Point defects in crystals that contain tantalum: density of states near the Fermi level and distance to the site's neighbours

Using PBEsol in the unnamed plane-wave code, we calculated the density of states near the Fermi level and distance to the site's neighbours of 12 point defects in crystals that contain tantalum, and the results are listed below.

```
crystal     crystal structure                                                                defect  DOS within 0.4 eV of the Fermi level (states/eV per atom)  mean distance to neighbours (Å)
TiTaNb2N4                P3m1                       25% C, +1.5% biaxial strain in the (0001) plane                                                      0.339                           2.1404
TaW2Mo2C5                P3m1                                                                25% Mn                                                      0.345                           2.0534
Ta2GaC               P6_3/mmc                                             P-doped, cell of 32 atoms                                                      0.401                           2.3183
TaMo3N4                  C2/m                                                               8.33% W                                                      0.428                           2.1685
TaN                   WC type  Nb-doped, −2.4% biaxial strain in the (0001) plane, cell of 36 atoms                                                      0.052                           2.2028
Ta4AlC3              P6_3/mmc                                                              12.5% Hg                                                      0.260                           3.0134
Ta2Ni                  I4/mcm                                                                25% Co                                                      0.901                           2.5594
Ta2W2Si7Ge                 Cm                                                              3.57% As                                                      0.240                           2.6838
Ti2TaCo3                   Cm                                                                25% Nb                                                      1.009                           2.7056
Ta2RuW                 P4/mmm                                            Mo-doped, cell of 32 atoms                                                      0.568                           2.7377
Ta3Nb2N5                 Amm2                                                                 10% S                                                      0.142                           2.3321
TaNb4N5                 P-6m2                                                                  5% C                                                      0.214                           2.2144
```

There is no obvious link between density of states near the Fermi level and distance to the site's neighbours among these crystals.